### Table of calculated density, elastic constant C11 and elastic constant C13: crystals that contain copper

The table below lists the density, elastic constant C11 and elastic constant C13 of 7 crystals that contain copper. All values were calculated with PET-OMAD-S in UPET.

| crystal | structure | density (g/cm³) | C11 (GPa) | C13 (GPa) |
|---|---|---|---|---|
| TiCuRuW | P4mm | 11.7 | 265.5 | 168.47 |
| Al4CuIr | P4/mmm | 6.1 | 198.6 | 90.47 |
| CuPtSb2 | P-3m1 | 10.5 | 140.1 | 72.94 |
| InCuAg2 | P3m1 | 9.7 | 129.7 | 79.79 |
| Ba2Cu2SbP | P-6m2 | 6.0 | 99.5 | 32.91 |
| ZnCu2GeTe4 | I-42m | 6.0 | 72.7 | 44.86 |
| K3Cu3Sb2 | R-3m | 4.2 | 35.5 | 13.56 |

Of the crystals in the table, TiCuRuW has the highest density, at 11.7 g/cm³, and K3Cu3Sb2 has the lowest, at 4.2 g/cm³. In most cases, a higher density goes together with a higher elastic constant C11. Comparing CuPtSb2 with Al4CuIr shows an exception. The density of CuPtSb2 is higher (10.5 g/cm³ against 6.1 g/cm³), while its elastic constant C11 is lower (140.1 GPa against 198.6 GPa).